**Crystals that contain aluminium: calculated density, volume per atom and shear modulus**

This table contains 7 crystals that contain aluminium. Their density, volume per atom and shear modulus were computed in the unnamed plane-wave code with HSEsol.

| crystal | density (g/cm³) | volume per atom (Å³) | shear modulus (GPa) |
|---|---|---|---|
| LiAl2AgS4 (I-4) | 3.1 | 20.045 | 24 |
| LiAl2AgSe4 (I-4) | 4.3 | 23.291 | 20 |
| LiAl2AgTe4 (I-4) | 4.8 | 29.422 | 16 |
| HfZn3Al3 (R-3m) | 6.1 | 17.815 | 57 |
| HfZn3Al2Ga (C2/m) | 6.7 | 17.700 | 58 |
| HfZn3AlGa2 (C2/m) | 7.3 | 17.624 | 57 |
| Ta6AlNi (Pm-3) | 14.8 | 16.438 | 84 |

The lowest shear modulus was calculated for LiAl2AgTe4 and the highest for Ta6AlNi, with values of 16 GPa and 84 GPa respectively. Where the volume per atom is larger, the shear modulus is mostly lower. One exception is given by HfZn3Al2Ga, whose volume per atom (17.700 Å³) is larger than that of HfZn3AlGa2 (17.624 Å³) while its shear modulus (58 GPa) is higher than that of HfZn3AlGa2 (57 GPa).